## A table of ionisation energy, electron affinity and minimum direct gap for films that contain zinc

The ionisation energy, electron affinity and minimum direct gap shown for these 15 films that contain zinc are calculated values, obtained with PBEsol in Quantum ESPRESSO 7.5.

| crystal | crystal structure | film | ionisation energy (eV) | electron affinity (eV) | minimum direct gap (eV) |
|---|---|---|---|---|---|
| Zn2BeS3(11-20) | P3m1 | 7.3 Å | 6.214 | 3.219 | 2.995 |
| V2Zn2O7(110) | C2/m | 5.0 Å | 7.657 | 5.234 | 2.469 |
| Zn5Se2S3(11-20) | R3m | 5.8 Å | 5.997 | 3.554 | 2.442 |
| MgZnPI(11-20) | P3m1 | 4.3 Å | 5.604 | 3.357 | 2.395 |
| Sr2ZnWO6(010) | P2_1/c | 8.4 Å | 5.859 | 3.540 | 2.326 |
| MgZnCd2S4(11-20) | P3m1 | 10.0 Å | 6.018 | 3.954 | 2.064 |
| ZnCdSeS(11-20) | P3m1 | 8.1 Å | 5.986 | 4.051 | 1.935 |
| Zn5Te2Se3(100) | Imm2 | 8.2 Å | 5.475 | 3.633 | 1.842 |
| Zn2CdSe3(11-20) | P3m1 | 6.1 Å | 5.662 | 3.931 | 1.731 |
| Mg2ZnO3(001) | Immm | 17.9 Å | 4.387 | 2.853 | 1.534 |
| ZnHgS2(11-20) | P3m1 | 7.9 Å | 5.920 | 4.408 | 1.512 |
| MgZn5O6(10-10) | P31m | 14.6 Å | 6.271 | 4.877 | 1.394 |
| ZnTe(10-10) | P6_422 | 6.2 Å | 4.738 | 3.804 | 1.328 |
| Zn3CdO4(010) | Cm | 6.6 Å | 6.015 | 4.873 | 1.143 |
| BaSrZnAs2(11-20) | P3m1 | 6.6 Å | 3.811 | 2.867 | 0.943 |

At the top stands V2Zn2O7(110), whose ionisation energy of 7.657 eV is the highest in the table. At the other end lies BaSrZnAs2(11-20), at 3.811 eV. In most rows, ionisation energy and electron affinity move together: a higher ionisation energy usually comes with a larger electron affinity. The rule does not hold for every pair. Zn2BeS3(11-20) has a higher ionisation energy than Zn2CdSe3(11-20) (6.214 eV against 5.662 eV), yet a smaller electron affinity (3.219 eV against 3.931 eV). Compare Zn5Se2S3(11-20) and Zn3CdO4(010): nearly equal in ionisation energy (5.997 eV and 6.015 eV), they differ clearly in electron affinity (3.554 eV and 4.873 eV).